Overview of surface energy, density of states near the Fermi level, work function and mean nearest-neighbour distance in films that contain copper

Below are the surface energy, density of states near the Fermi level, work function and mean nearest-neighbour distance of 10 films that contain copper. All values were calculated with PBE using GPAW 26.7.0.

```
crystal          crystal structure    film  surface energy (J/m²)  DOS within 0.2 eV of the Fermi level (states/eV per atom)  work function (eV)  mean nearest-neighbour distance (Å)
InCuAuSb(11-20)               P3m1   4.3 Å                    0.6                                                       0.68                4.37                               2.6376
Ga3CoCu(11-20)                P3m1   6.2 Å                    1.1                                                       0.53                4.58                               2.4388
CuAu(010)                     C2/m   9.6 Å                    1.1                                                       0.31                4.68                               2.6704
CdCu2Sn(11-20)               P-6m2   6.3 Å                    0.7                                                       0.52                4.31                               2.5768
TiNiCu(110)                   I4mm   8.9 Å                    1.7                                                       0.63                4.49                               2.4649
TiCu(100)                   P4/nmm   9.4 Å                    2.0                                                       0.87                3.61                               2.5811
CuS2(100)                     Pnnm   4.7 Å                    0.4                                                       0.65                5.22                               2.1303
AlCu(11-20)                   R-3m   5.6 Å                    1.1                                                       0.41                4.01                               2.5031
MgCu2SnSe4(100)               C2/m  19.0 Å                    0.2                                                       0.32                5.37                               2.5586
Cu2Sb(100)                  P4/nmm   4.0 Å                    0.6                                                       0.83                4.78                               2.5269
```

The highest density of states near the Fermi level in the table belongs to TiCu(100) (0.87 states/eV per atom), the lowest to CuAu(010) (0.31 states/eV per atom). There is no clear link between work function and density of states near the Fermi level among these crystals.